Using UPET with PET-OMat-S, we calculated the volume per atom and density of 14 crystals that contain tin. Here are the numbers. The mean atomic mass column is derived from the formula alone and is not part of the computed results. One limit to keep in mind: calculations of this kind do not show whether a crystal can be made, and some of these exist only on paper.

```
crystal         structure  volume per atom (Å³)  mean atomic mass (u)  density (g/cm³)
BaCoSnTe4             I-4                  35.9                   118            5.449
Mn3CuAu2Sn2          Amm2                  17.0                   107           10.489
NbMnSn2              P2_1                  19.6                    96            8.167
Zr2CoCuSn2           P3m1                  18.9                    90            7.946
Nb2VSn               Ama2                  17.9                    89            8.267
Mn2NiSn              Ama2                  14.1                    72            8.458
Ti3Sn               Fm-3m                  18.0                    66            6.039
ZrSiSnC              Pmm2                  18.8                    63            5.508
Si3Ge4Sn             Pmm2                  23.7                    62            4.327
Rb2SnCl6            Fm-3m                  31.7                    56            2.924
Si3GeSnC               P1                  19.1                    48            4.170
Si4Sn                R-3m                  23.2                    46            3.311
Li2Sn        antifluorite                  23.4                    44            3.139
Si3Ge2SnN8             Pm                  12.2                    33            4.489
```

Looking at the volume per atom, BaCoSnTe4 comes out on top with 35.9 Å³, and Si3Ge2SnN8 comes last with 12.2 Å³. The density and the volume per atom mostly move in opposite directions here. A crystal with a higher density usually has a smaller volume per atom. For NbMnSn2 against Si3Ge2SnN8 it works the other way: the higher density belongs to NbMnSn2 (8.167 g/cm³ against 4.489 g/cm³), but the volume per atom of NbMnSn2 is larger (19.6 Å³ against 12.2 Å³). The higher density of NbMnSn2 comes from its heavier atoms. They average 96 u, against 33 u for Si3Ge2SnN8, which more than makes up for the larger volume per atom in NbMnSn2. We see this again when comparing BaCoSnTe4 with Si4Sn. The density is 5.449 g/cm³ for BaCoSnTe4 and 3.311 g/cm³ for Si4Sn, and the volume per atom is 35.9 Å³ and 23.2 Å³ respectively, so BaCoSnTe4 combines the higher density with the larger volume per atom of the two. Why is BaCoSnTe4 denser than Si4Sn when it has more volume per atom? Its atoms are heavier on average (118 u against 46 u), and that is enough to outweigh the extra volume. A good pair to compare is BaCoSnTe4 and ZrSiSnC. Their densities are close, at 5.449 g/cm³ and 5.508 g/cm³, while their volumes per atom are well apart, at 35.9 Å³ and 18.8 Å³.